Listed are 9 crystals that contain vanadium and their density of states near the Fermi level, maximum atomic spin moment, mean nearest-neighbour distance and degree of spin polarisation near the Fermi level. The calculations used PBE+D3(BJ) and were carried out in GPAW.

```
crystal    structure  DOS within 0.2 eV of the Fermi level (states/eV per atom)  max. spin moment of an atom (μB)  mean nearest-neighbour distance (Å)  degree of spin polarisation (%)
VSnSe3S         P3m1                                                      0.339                             1.199                                 2.57                            72.87
VAlSe4          P2/m                                                      0.455                             0.536                                 2.49                            39.36
VSnSe3S           Pm                                                      0.511                             0.872                                 2.49                            52.51
VPt2Te6         C2/m                                                      0.515                             1.720                                 2.69                            44.09
ZrVTe2Se2         Pm                                                      0.517                             1.288                                 2.62                            55.90
TiVSe3S           Pm                                                      0.523                             0.910                                 2.43                            42.77
VPtTe4          C2/m                                                      0.543                             1.442                                 2.69                            43.59
VSbSe4          P2/m                                                      0.598                             0.791                                 2.54                            42.64
VBiTe4          P2/m                                                      0.609                             1.143                                 2.75                            33.46
```

The mean nearest-neighbour distance is largest for VBiTe4, at 2.75 Å, and smallest for TiVSe3S, at 2.43 Å. The maximum atomic spin moment mostly follows the mean nearest-neighbour distance. A larger mean nearest-neighbour distance usually comes with a larger maximum atomic spin moment. Not every crystal fits. VSbSe4 has the larger mean nearest-neighbour distance (2.54 Å, against 2.43 Å for TiVSe3S) but the smaller maximum atomic spin moment (0.791 μB, against 0.910 μB).